For 8 crystals that contain carbon, the table gives the effective hole mass, effective electron mass and band gap as calculated with HSE06+D3(BJ) in the unnamed plane-wave code. The crystal structures had been relaxed beforehand with r2SCAN+D3(BJ). The column of mean atomic mass is derived from the formula rather than calculated.

\begin{tabular}{lrrrrr}
\hline
crystal & structure & mean atomic mass (u) & hole mass (mₑ) & electron mass (mₑ) & band gap (eV) \\
\hline
H8C16S3 & P2\_12\_12\_1 & 11 & 4.244 & 3.66 & 3.6 \\
CO2 & Pnma & 15 & 3.471 & 0.75 & 8.5 \\
SnH20Se2C8Cl4 & P2\_1/c & 15 & 3.009 & 1.70 & 3.7 \\
H2C7O6 & P-1 & 12 & 1.732 & 4.49 & 3.1 \\
H2Se6C7 & P-1 & 37 & 1.278 & 2.27 & 1.7 \\
Se2C & Pnma & 57 & 1.073 & 1.19 & 2.8 \\
H3C4S2NO & P-1 & 13 & 0.767 & 0.98 & 1.8 \\
Te2C & Pnma & 89 & 0.588 & 0.79 & 1.2 \\
\hline
\end{tabular}

- The band gap of CO2, 8.5 eV, is the largest in the table, and that of Te2C, 1.2 eV, is the smallest.
- Crystals with a larger band gap tend to have a larger effective hole mass as well.
- An exception is CO2: its band gap is larger than that of H8C16S3 (8.5 eV against 3.6 eV), yet its effective hole mass is smaller (3.471 mₑ against 4.244 mₑ).